## Density and lattice parameter a of crystals of space group Imm2 that contain arsenic

Calculations with SevenNet-l3i5+D3(BJ) in SevenNet gave the density and lattice parameter a of the 7 crystals of space group Imm2 that contain arsenic listed here. The mean atomic mass listed for each crystal followed from its formula and was not computed.

```
crystal      mean atomic mass (u)  density (g/cm³)   a (Å)
B5SbAs2P2                   38.76            4.806  3.3586
Ga5SbAs2P2                  68.22            4.988  3.9982
Al5SbAs2P2                  46.85            3.403  4.0026
Al2GaAs3                    58.08            4.209  4.0178
In7As3P3N                   81.10            5.405  4.1445
AlIn2SbAs2                  88.04            5.087  4.2885
AlIn6Sb3As4                 98.63            5.388  4.3783
```

Crystals with a higher mean atomic mass tended to have a larger lattice parameter a as well. The tendency did not hold for Ga5SbAs2P2 and Al5SbAs2P2. With a higher mean atomic mass (68.22 u against 46.85 u), Ga5SbAs2P2 nevertheless had the smaller lattice parameter a of the two (3.9982 Å against 4.0026 Å).